For 14 crystals of space group P6/mmm I have put together the volume per atom and density below. None of these numbers are measured. They come from PBE calculations run in VASP. The mean atomic mass is fixed by the formula, so it is not something the calculations produced.

```
crystal   mean atomic mass (u)  volume per atom (Å³)  density (g/cm³)
Bi3O                       161                 28.34              9.4
Nd2WAs3                    116                 24.16              8.0
OsSe4                      101                 22.49              7.5
Bi2Te5                     151                 35.97              7.0
K2In2Ag3                    90                 26.05              5.8
HfNbF3                      66                 19.36              5.6
PbI3                       147                 43.51              5.6
TaSiO4                      46                 14.10              5.4
Cu2Ge                       67                 25.46              4.3
Ti2Ga3                      61                 25.71              3.9
Li2HgI4                    103                 47.66              3.6
Cs3Pr                      135                 72.42              3.1
Al4Cu                       34                 23.08              2.5
GeB2C3                      22                 16.31              2.2
```

Of the crystals in the table, Cs3Pr has the largest volume per atom (72.42 Å³) and TaSiO4 the smallest volume per atom (14.10 Å³). On the whole, the mean atomic mass goes up with the volume per atom: where the volume per atom is larger, the mean atomic mass is mostly higher too. The tendency does not hold for Ti2Ga3 and OsSe4. Although Ti2Ga3 has a larger volume per atom (25.71 Å³ against 22.49 Å³), its mean atomic mass (61 u) is lower than that of OsSe4 (101 u).

PBE usually gives volumes slightly larger than measured ones, and so densities slightly too low.